Minimum direct gap, ionisation energy and electron affinity of films that contain iodine, calculated values

The table lists the minimum direct gap, ionisation energy and electron affinity of 11 films that contain iodine, calculated with HSE06@PBE in GPAW. All structures used here were relaxed beforehand with PBEsol.

\begin{tabular}{lrrrrr}
\hline
crystal & crystal structure & film & minimum direct gap (eV) & ionisation energy (eV) & electron affinity (eV) \\
\hline
CaICl(111) & – & 8 Å, I at the surface & 5.785 & 7.74 & 2.2 \\
BaSrI2F2(010) & P2\_1/m & 9.1 Å & 5.179 & 6.64 & 1.5 \\
Rb2IBr(110) & P4/mmm & 7.1 Å & 5.066 & 6.47 & 1.4 \\
KIO3(010) & P2\_1/m & 9.6 Å & 4.631 & 7.30 & 2.7 \\
Rb3I2Br(110) & P4/mmm & 6.0 Å & 4.334 & 5.80 & 1.5 \\
CsPbI3(010) & Pnma & 4.8 Å & 3.888 & 6.48 & 2.6 \\
Cs2ZrI6(111) & Fm-3m & 6.7 Å & 3.266 & 6.28 & 3.0 \\
Mg2AsI(11-20) & P3m1 & 4.1 Å & 2.658 & 5.51 & 3.4 \\
PbI2(001) & rutile & 11.8 Å & 2.587 & 6.19 & 3.7 \\
Cs2SnI4Br2(110) & Imm2 & 6.6 Å & 1.588 & 6.30 & 4.7 \\
KSr2AsI2(11-20) & P-6m2 & 9.0 Å & 1.402 & 3.54 & 2.2 \\
\hline
\end{tabular}

The largest minimum direct gap in the set belongs to CaICl(111), at 5.785 eV, while KSr2AsI2(11-20) has the smallest minimum direct gap, at 1.402 eV. The ionisation energy mostly increases together with the minimum direct gap. Rb3I2Br(110) departs from this trend. Its minimum direct gap is larger than that of Cs2SnI4Br2(110) (4.334 eV against 1.588 eV), yet its ionisation energy is lower (5.80 eV against 6.30 eV).